**Crystals of space group C2/m: bulk modulus, mean nearest-neighbour distance and Debye temperature**

The table lists the bulk modulus, mean nearest-neighbour distance and Debye temperature of 10 crystals of space group C2/m, calculated with SevenNet-l3i5 in SevenNet.

```
crystal      bulk modulus (GPa)  mean nearest-neighbour distance (Å)  elastic Debye temperature (K)
FeRu                     274.21                                2.528                            442
CdSnO3                    97.62                                2.080                            272
Hf5S2N5                  156.04                                2.239                            366
IrGe                     193.50                                2.530                            247
Ca2SnTeO6                133.93                                2.154                            454
Sc2AlGaInN5              199.93                                2.174                            583
Zn13Cr                    79.73                                2.578                            234
Na6ZnAlSn                 16.64                                2.971                            138
TaPb2AsS6                 61.29                                2.556                            190
YAl3O6                   135.85                                1.846                            640
```

Of all entries, the Debye temperature of YAl3O6 was highest (640 K), and that of Na6ZnAlSn was lowest (138 K). Mean nearest-neighbour distance and Debye temperature tended to move in opposite directions: where the mean nearest-neighbour distance was larger, the Debye temperature was mostly lower. One exception was FeRu: its mean nearest-neighbour distance was larger than that of CdSnO3 (2.528 Å against 2.080 Å), yet its Debye temperature was higher (442 K against 272 K). The mean nearest-neighbour distance of FeRu (2.528 Å) was close to that of TaPb2AsS6 (2.556 Å). Their Debye temperature, however, was clearly different, at 442 K and 190 K. It was not shown by calculations of this kind that all of these crystals can be made, and some exist only on paper.